# Calculated elastic constant C44, elastic constant C11, mean nearest-neighbour distance and longitudinal speed of sound of crystals that contain cadmium

For 6 crystals that contain cadmium, the elastic constant C44, elastic constant C11, mean nearest-neighbour distance and longitudinal speed of sound were calculated with PBE using GPAW, and the results are collected in the following table.

| crystal | C44 (GPa) | C11 (GPa) | mean nearest-neighbour distance (Å) | longitudinal speed of sound (km/s) |
|---|---|---|---|---|
| InCd3 (Cu3Au type) | 1.19 | 58.5 | 3.220 | 2.387 |
| Na6CdCl8 (Fm-3m) | 10.71 | 38.5 | 2.761 | 3.869 |
| Cd2HgTe2S (P3m1) | 12.39 | 60.9 | 2.715 | 3.093 |
| ZnCd2Te3 (P3m1) | 13.90 | 61.1 | 2.762 | 3.259 |
| Zn2CdTe3 (P3m1) | 16.50 | 68.2 | 2.698 | 3.448 |
| Ga2CdSe4 (I-4) | 26.65 | 47.4 | 2.494 | 3.379 |

In general, the mean nearest-neighbour distance is smaller where the elastic constant C44 is higher, with some exceptions. A case that does not fit is that of ZnCd2Te3 and Na6CdCl8. The elastic constant C44 is 13.90 GPa for ZnCd2Te3 and 10.71 GPa for Na6CdCl8, and the mean nearest-neighbour distance is 2.762 Å and 2.761 Å, so the crystal with the higher elastic constant C44 here has the larger mean nearest-neighbour distance. Among the crystals in the table, InCd3 has the largest mean nearest-neighbour distance, at 3.220 Å, and Ga2CdSe4 the smallest, at 2.494 Å.